Lattice thermal conductivity at 300 K, volume per atom and formation energy for crystals that contain phosphorus

The following values are calculated, not measured: lattice thermal conductivity at 300 K, volume per atom and formation energy for 8 crystals that contain phosphorus, obtained with PET-MAD-S 1.6 in UPET. Unlike the other columns, the mean atomic mass is taken from the formula rather than from any calculation.

| crystal | structure | mean atomic mass (u) | lattice thermal conductivity at 300 K (W/(m K)) | volume per atom (Å³) | formation energy (eV/atom) |
|---|---|---|---|---|---|
| AlBPN | P3m1 | 20.7 | 193.8 | 11.5 | -0.6304 |
| GaIn2P3 | Imm2 | 65.4 | 39.8 | 23.8 | -0.4088 |
| AlGa2InP4 | P3m1 | 50.6 | 39.2 | 21.6 | -0.5051 |
| GaIn2P3 | P3m1 | 65.4 | 36.7 | 23.9 | -0.3909 |
| Al2GaInP4 | P-4m2 | 45.3 | 28.6 | 21.7 | -0.5775 |
| Ga4SbAsP2 | Pmm2 | 67.2 | 26.1 | 22.9 | -0.3831 |
| CdSnAsP | I2_12_12_1 | 84.3 | 12.6 | 26.9 | -0.1869 |
| CuPS | Pnma | 42.2 | 9.1 | 17.3 | -0.3324 |

- AlBPN shows the smallest volume per atom (11.5 Å³), and CdSnAsP the largest (26.9 Å³).
- Crystals with a higher mean atomic mass tend to have a larger volume per atom as well, although the trend is not strict.
- One departure from the trend: Ga4SbAsP2 has a higher mean atomic mass than GaIn2P3 (P3m1) (67.2 u versus 65.4 u), while its volume per atom is smaller (22.9 Å³ versus 23.9 Å³).